This table gives the effective hole mass and band gap of 9 crystals that contain yttrium. The values are results of calculations with PW91 in FLEUR. The structures used here come from an earlier relaxation with PBE. The mean atomic mass depends only on the formula. It is therefore not an outcome of the calculations.

| crystal | hole mass (mₑ) | band gap (eV) | mean atomic mass (u) |
|---|---|---|---|
| Y3C2I (P-3m1) | 0.364 | 0.353 | 69.6 |
| YScAlN3 (P3m1) | 0.426 | 0.392 | 33.8 |
| YScAl2N4 (Pmm2) | 0.427 | 0.854 | 30.5 |
| Y2Sc2InN5 (R3m) | 0.431 | 0.641 | 45.3 |
| Y2Sc4AlInN8 (P-1) | 0.499 | 0.680 | 38.2 |
| Y2ScInN4 (C2/m) | 0.654 | 0.976 | 49.2 |
| YGa2N3 (P-3m1) | 0.689 | 1.127 | 45.1 |
| YGaO3 (R-3c) | 1.181 | 3.719 | 41.3 |
| YNbO4 (Cmmm) | 2.259 | 2.296 | 41.0 |

Crystals with a larger effective hole mass tend to have a larger band gap as well. The rule is not strict. Compare Y2Sc2InN5 and YScAl2N4. The effective hole mass of Y2Sc2InN5 is larger, at 0.431 mₑ against 0.427 mₑ. Yet its band gap is smaller: 0.641 eV against 0.854 eV. The effective hole mass reaches its maximum for YNbO4 and its minimum for Y3C2I. The two values are 2.259 mₑ and 0.364 mₑ. Consider the 6 crystals that contain nitrogen. Their mean effective hole mass is 0.521 mₑ. The remaining crystals average 1.268 mₑ.